In this experiment 7 films with (100) faces that contain boron were calculated with PBE in GPAW 26.7.0, and their density of states near the Fermi level, surface energy and work function are set out below.

| crystal | crystal structure | film | DOS within 0.2 eV of the Fermi level (states/eV per atom) | surface energy (J/m²) | work function (eV) |
|---|---|---|---|---|---|
| Co2MoB4(100) | Immm | 7.6 Å | 0.5 | 3.023 | 5.193 |
| OsB2(100) | Pmmn | 8.7 Å | 0.3 | 2.437 | 5.024 |
| FeCoB2(100) | Pmn2_1 | 9.0 Å | 0.6 | 2.987 | 4.999 |
| B3AsN2(100) | C2/m | 10.8 Å | 0.1 | 0.176 | 4.911 |
| FeW2B2(100) | Immm | 7.9 Å | 0.6 | 3.756 | 4.767 |
| YB4(100) | P4/mbm | 14.2 Å | 0.2 | 2.488 | 3.695 |
| ScNbB2(100) | Pmn2_1 | 7.9 Å | 0.4 | 2.498 | 3.502 |

On the whole, the surface energy is higher where the density of states near the Fermi level is higher. The tendency fails for OsB2(100) relative to YB4(100): the density of states near the Fermi level is higher for OsB2(100) (0.3 states/eV per atom, as against 0.2 states/eV per atom), whereas the surface energy is lower (2.437 J/m², as against 2.488 J/m²). The highest surface energy belongs to FeW2B2(100) (3.756 J/m²) and the lowest to B3AsN2(100) (0.176 J/m²).